**Calculated density of states near the Fermi level, maximum atomic spin moment, change in volume per atom and distance to the site's neighbours for point defects in crystals that contain copper**

The table lists density of states near the Fermi level, maximum atomic spin moment, change in volume per atom and distance to the site's neighbours for 12 point defects in crystals that contain copper, all calculated with PBEsol in Quantum ESPRESSO.

<table>
<tr><th>crystal</th><th>crystal structure</th><th>defect</th><th>DOS within 0.4 eV of the Fermi level (states/eV per atom)</th><th>max. spin moment of an atom (μB)</th><th>change in volume (%)</th><th>mean distance to neighbours (Å)</th></tr>
<tr><td>CoCu5</td><td>P-3m1</td><td>20% Pd</td><td>0.64</td><td>1.815</td><td>6.65</td><td>2.599</td></tr>
<tr><td>Ni2CuO4</td><td>spinel</td><td>25% Pd</td><td>0.49</td><td>0.475</td><td>4.63</td><td>2.022</td></tr>
<tr><td>Cu2GeO4</td><td>I4_1/amd</td><td>Sb-doped, cell of 28 atoms</td><td>0.48</td><td>0.531</td><td>3.13</td><td>2.199</td></tr>
<tr><td>Co2NiCu</td><td>Pmm2</td><td>25% Pt</td><td>1.07</td><td>1.775</td><td>2.66</td><td>2.521</td></tr>
<tr><td>CoNiCu</td><td>P3m1</td><td>25% Mn</td><td>1.04</td><td>3.097</td><td>1.07</td><td>2.495</td></tr>
<tr><td>Co2Cu</td><td>P-3m1</td><td>Zn-doped, cell of 27 atoms</td><td>0.84</td><td>1.641</td><td>0.76</td><td>2.500</td></tr>
<tr><td>Cu5Pt</td><td>P-3m1</td><td>5% Fe</td><td>0.47</td><td>2.764</td><td>0.28</td><td>2.560</td></tr>
<tr><td>Al2CoCu</td><td>P4/mmm</td><td>6.25% Mn</td><td>0.44</td><td>3.022</td><td>0.10</td><td>2.657</td></tr>
<tr><td>AlCoCu</td><td>half-Heusler</td><td>12.5% Zn</td><td>1.16</td><td>0.864</td><td>0.03</td><td>2.360</td></tr>
<tr><td>ZnCu</td><td>CsCl type</td><td>6.25% Fe</td><td>0.29</td><td>1.850</td><td>-0.39</td><td>2.503</td></tr>
<tr><td>Co4Cu3</td><td>P3m1</td><td>16.7% Ni</td><td>0.83</td><td>1.714</td><td>-0.76</td><td>2.469</td></tr>
<tr><td>MgCuSi</td><td>P-62m</td><td>16.7% Mn</td><td>0.36</td><td>2.296</td><td>-3.65</td><td>2.865</td></tr>
</table>

Crystals with a larger maximum atomic spin moment tend to have a larger distance to the site's neighbours as well, though not in every case. Not every pair follows the tendency. The maximum atomic spin moment of CoNiCu with 25% Mn is larger than that of CoCu5 with 20% Pd (3.097 μB versus 1.815 μB), while its distance to the site's neighbours of 2.495 Å is smaller than the 2.599 Å of CoCu5 with 20% Pd. CoNiCu with 25% Mn has the largest maximum atomic spin moment of the set, 3.097 μB, while the smallest maximum atomic spin moment is that of Ni2CuO4 with 25% Pd, 0.475 μB.